# Band gaps calculated for crystals of space group I-4m2

The band gaps of 9 crystals of space group I-4m2, calculated at the r2SCAN level with VASP, are listed in the table. The geometries used here were obtained from an earlier relaxation with PBE. The mean atomic mass is not a calculated result but follows directly from the chemical formula.

```
crystal    band gap (eV)  mean atomic mass (u)
LiHfFeO4             2.3                 43.61
ZrTi2GeO8            2.2                 32.30
Ga5As2P3             1.4                 59.14
TiNbO4               0.0                 34.13
ZnHg4Se5             0.0                126.26
LaTaO4               2.7                 63.98
TiTaO4               0.0                 48.80
AlIn2N3              0.8                 49.77
TiVO4                0.0                 27.13
```

Within this table, the band gap shows no systematic dependence on the mean atomic mass.